## Table of minimum direct gap, formation energy and effective hole mass for crystals of space group P31m that contain sulfur

Listed here are 7 crystals of space group P31m that contain sulfur, each with its minimum direct gap, formation energy and effective hole mass as calculated in VASP at the r2SCAN level.

| crystal | minimum direct gap (eV) | formation energy (eV/atom) | hole mass (mₑ) |
|---|---|---|---|
| Zn2CdHg3Se3S3 | 0.5 | -0.517 | 0.18 |
| Zn6Te5S | 1.6 | -0.611 | 0.29 |
| ZnBe5Cd3Hg3S12 | 1.2 | -0.705 | 0.48 |
| ZnCd5SeS5 | 1.6 | -0.807 | 0.41 |
| Zn6TeS5 | 2.3 | -0.883 | 0.44 |
| MgCd5SeS5 | 1.8 | -0.925 | 0.47 |
| Mg3Zn2CdSe3S3 | 2.4 | -1.221 | 0.40 |

The minimum direct gap ranges from 0.5 eV for Zn2CdHg3Se3S3 up to 2.4 eV for Mg3Zn2CdSe3S3. Sorting the table by minimum direct gap shows the formation energy mostly falling, so crystals with a larger minimum direct gap usually have a lower formation energy. Zn6Te5S and ZnBe5Cd3Hg3S12 break the pattern: Zn6Te5S has the larger minimum direct gap of the two (1.6 eV versus 1.2 eV), and still its formation energy (-0.611 eV/atom) is higher than that of ZnBe5Cd3Hg3S12 (-0.705 eV/atom).